# Data on crystals that contain magnesium: elastic constant C44 and elastic constant C12

Listed here are 6 crystals that contain magnesium with their elastic constant C44 and elastic constant C12. All values were calculated with PBE in the unnamed plane-wave code.

| crystal | structure | C44 (GPa) | C12 (GPa) |
|---|---|---|---|
| MgGeN2 | R3m | 52.8 | 86 |
| MgAuSn | half-Heusler | 30.9 | 53 |
| YMg | CsCl type | 37.5 | 36 |
| CaMgTi2P4 | P4/mmm | 40.5 | 34 |
| MgIn2As2 | R-3m | 17.8 | 28 |
| MgCd2Se2S | I-4m2 | 23.0 | 27 |

The elastic constant C12 ranges from 27 GPa for MgCd2Se2S to 86 GPa for MgGeN2. In general, a higher elastic constant C44 goes with a higher elastic constant C12 in this table, though not in every case. One case against the tendency: CaMgTi2P4, with a higher elastic constant C44 than MgAuSn (40.5 GPa against 30.9 GPa), has an elastic constant C12 of 34 GPa, which is lower than the 53 GPa of MgAuSn.